**Table of lattice parameter c and band gap for crystals of space group I-42d that contain arsenic**

The table below covers 8 crystals of space group I-42d that contain arsenic. Its columns give the lattice parameter c and band gap. None of these values was measured. They come from PBEsol calculations in SIESTA. The column for mean atomic mass needs no calculation. The formula gives it directly.

| crystal | mean atomic mass (u) | c (Å) | band gap (eV) |
|---|---|---|---|
| CdSiAs2 | 72.58 | 10.9858 | 0.652 |
| CaSiAs2 | 54.50 | 8.0455 | 0.778 |
| CdSnAs2 | 95.24 | 12.1086 | 0.000 |
| MgSiAs2 | 50.56 | 10.6915 | 1.239 |
| ZnGeAs2 | 71.96 | 11.2963 | 0.211 |
| MgSnAs2 | 73.21 | 11.9936 | 0.455 |
| SrSiAs2 | 66.39 | 7.8859 | 0.714 |
| AlInAs2 | 72.91 | 11.8003 | 0.741 |

Compare the mean atomic mass with the lattice parameter c. On the whole, a higher mean atomic mass comes with a larger lattice parameter c. Compare SrSiAs2 with MgSiAs2. The mean atomic mass is 66.39 u for SrSiAs2 and 50.56 u for MgSiAs2. By the tendency, you would expect the opposite of what we find: the lattice parameter c of SrSiAs2 is smaller, 7.8859 Å against 10.6915 Å. Of all crystals here, CdSnAs2 has the largest lattice parameter c: 12.1086 Å. SrSiAs2 has the smallest lattice parameter c: 7.8859 Å. The 4 crystals that contain silicon have a mean lattice parameter c of 9.4022 Å. For the others the mean is 11.7997 Å.

With PBEsol, calculated band gaps tend to come out smaller than measured values.